# Fermi velocity and density of states near the Fermi level of crystals of the CdI2 type

For 12 crystals of the CdI2 type I computed Fermi velocity and density of states near the Fermi level at the r2SCAN level in GPAW. The table gives the values. Before these calculations, I had relaxed the crystal structures with PBE+D3(BJ). I derived the mean atomic mass from each formula. It is not a calculated result.

```
crystal	mean atomic mass (u)	mean Fermi velocity (×10⁵ m/s)	DOS within 0.2 eV of the Fermi level (states/eV per atom)
VS2	38.35	3.43	0.674
MoS2	53.36	4.11	0.374
TiSe2	68.60	3.96	0.242
VSe2	69.63	2.60	0.423
GeSe2	76.86	3.05	0.172
TaS2	81.69	5.72	0.454
NbSe2	83.62	5.27	0.522
MoSe2	84.63	3.86	0.344
ZrTe2	115.47	5.14	0.272
SnTe2	124.64	9.41	0.495
HfTe2	144.56	4.71	0.223
PtTe2	150.09	5.90	0.387
```

I find the highest Fermi velocity for SnTe2 (9.41 ×10⁵ m/s) and the lowest for VSe2 (2.60 ×10⁵ m/s). On the whole, a higher Fermi velocity goes with a higher mean atomic mass in this table.

This does not hold for MoS2 and GeSe2. Although MoS2 has the higher Fermi velocity (4.11 ×10⁵ m/s against 3.05 ×10⁵ m/s), its mean atomic mass of 53.36 u is lower than that of GeSe2, 76.86 u. Another exception concerns TaS2 and HfTe2: TaS2 has the higher Fermi velocity (5.72 ×10⁵ m/s against 4.71 ×10⁵ m/s), yet its mean atomic mass is lower than that of HfTe2 (81.69 u against 144.56 u). Averaged over the 4 crystals that contain tellurium, the Fermi velocity is 6.29 ×10⁵ m/s, against 4.00 ×10⁵ m/s for the remaining ones.